**Films with (110) faces that contain sulfur: density of states near the Fermi level and surface energy**

I calculated the density of states near the Fermi level and surface energy for 7 films with (110) faces that contain sulfur with PBEsol, using the unnamed plane-wave code, and put the results in the table below.

```
crystal         crystal structure    film  DOS within 0.2 eV of the Fermi level (states/eV per atom)  surface energy (J/m²)
PaSO(110)            half-Heusler   4.2 Å                                                        1.9                 -0.087
Cd2SeS(110)                P4/mmm   8.3 Å                                                        0.1                  0.345
PtS2(110)                    Pa-3  10.3 Å                                                        0.6                  0.397
ReMoTe2S2(110)               Imm2   5.0 Å                                                        0.5                  0.628
TaAgS3(110)                  Cmcm  13.0 Å                                                        0.1                  0.920
V5S4(110)                    I4/m  12.5 Å                                                        0.9                  1.076
Sc6As2S(110)                 C2/m   7.0 Å                                                        1.4                  1.542
```

There's no clear trend linking the surface energy to the density of states near the Fermi level among these crystals.